The data set covers 12 crystals that contain ruthenium. For each of them it gives the net spin moment per atom and degree of spin polarisation near the Fermi level, calculated with RPBE using VASP. These calculations start from structures that had already been relaxed with PBE.

| crystal | net moment per atom (μB) | degree of spin polarisation (%) |
|---|---|---|
| SrRuO3 (I4/mcm) | 0.391 | 42.88 |
| Ag2Pt3Ru5 (Cmmm) | 0.142 | 0.83 |
| MnRu3 (Cmmm) | 1.048 | 10.24 |
| Ag2Ir3Ru5 (Cmmm) | 0.190 | 0.52 |
| SrCaRu2O6 (I-42m) | 0.389 | 51.35 |
| Zr2VRu3Si3 (Amm2) | 0.157 | 24.55 |
| Sr2ZrRuO6 (C2/m) | 0.200 | 99.56 |
| GaRu3 (P6_3/mmc) | 0.200 | 16.31 |
| NaLaRu2O6 (I-42m) | 0.367 | 36.81 |
| BaSrRu2O6 (I-42m) | 0.381 | 31.77 |
| SrRu2PbO6 (I-42m) | 0.359 | 35.22 |
| Ba2TaRuO6 (Fm-3m) | 0.101 | 90.32 |

Sorting the entries by degree of spin polarisation near the Fermi level does not put them in any recognisable order of net spin moment per atom. Averaged over the 7 crystals that contain oxygen, the degree of spin polarisation near the Fermi level is 55.42 %, against 10.49 % for the rest. Of all entries, Sr2ZrRuO6 has the highest degree of spin polarisation near the Fermi level (99.56 %) and Ag2Ir3Ru5 the lowest (0.52 %).

These results say nothing about whether each crystal can be made. A number of them exist only on paper.